This table contains calculated values of the volume per atom and density for 10 crystals of space group P4_12_12. The calculations were made with PET-OMAD-S in UPET. Mean atomic masses are taken from the chemical formula and are not results of the calculations.

```
crystal  mean atomic mass (u)  volume per atom (Å³)  density (g/cm³)
PbF2                     81.7                  17.9              7.6
BaPt2S3                 103.9                  23.4              7.4
TeO2                     53.2                  14.5              6.1
SnF2                     52.2                  17.5              4.9
SiSe2                    62.0                  25.2              4.1
GeO2                     34.9                  14.8              3.9
GeF2                     36.9                  16.4              3.7
CO2                      14.7                   7.5              3.2
LiAlO2                   16.5                  10.5              2.6
SiO2                     20.0                  14.9              2.2
```

Where the mean atomic mass is higher, the volume per atom is usually larger too. This does not hold for TeO2 and GeF2. The mean atomic mass of TeO2 is higher, 53.2 u against 36.9 u, while its volume per atom is smaller, 14.5 Å³ against 16.4 Å³. SiSe2 has the largest volume per atom of the table, 25.2 Å³, and CO2 the smallest, 7.5 Å³. The 5 crystals that contain oxygen have a mean volume per atom of 12.4 Å³, the others one of 20.1 Å³.